Elastic constant C44, Young's modulus and lattice parameter c across a set of crystals of space group R-3m that contain selenium

Using SIESTA with PBEsol, the elastic constant C44, Young's modulus and lattice parameter c were calculated for 6 crystals of space group R-3m that contain selenium. The table below shows what came out.

| crystal | C44 (GPa) | Young's modulus (GPa) | c (Å) |
|---|---|---|---|
| Ge2SeS | 72 | 119 | 19.0638 |
| Pb2SeS | 50 | 80 | 20.9376 |
| NaAsSe2 | 26 | 66 | 20.9164 |
| Sn2SeS | 53 | 84 | 20.3844 |
| Mg2TeSe | 38 | 88 | 19.8072 |
| NaBiSe2 | 27 | 60 | 21.0842 |

The crystal with the highest elastic constant C44 is Ge2SeS (72 GPa), and the one with the lowest elastic constant C44 is NaAsSe2 (26 GPa). Comparing any two crystals in the table, the one with the higher Young's modulus will usually have the higher elastic constant C44 too. This is a general pattern rather than a rule without exceptions. We can see an exception when we compare NaAsSe2 with NaBiSe2. NaAsSe2 has the higher Young's modulus (66 GPa against 60 GPa), and yet its elastic constant C44 of 26 GPa is lower than the 27 GPa of NaBiSe2. Consider the series Ge2SeS 72 GPa, Sn2SeS 53 GPa, Pb2SeS 50 GPa. Only one element changes here, each time to the next one down the same group, and the elastic constant C44 goes down at each step. Taking the mean elastic constant C44 over the 3 crystals that contain sulfur gives 58 GPa. For the remaining crystals, the mean is 30 GPa.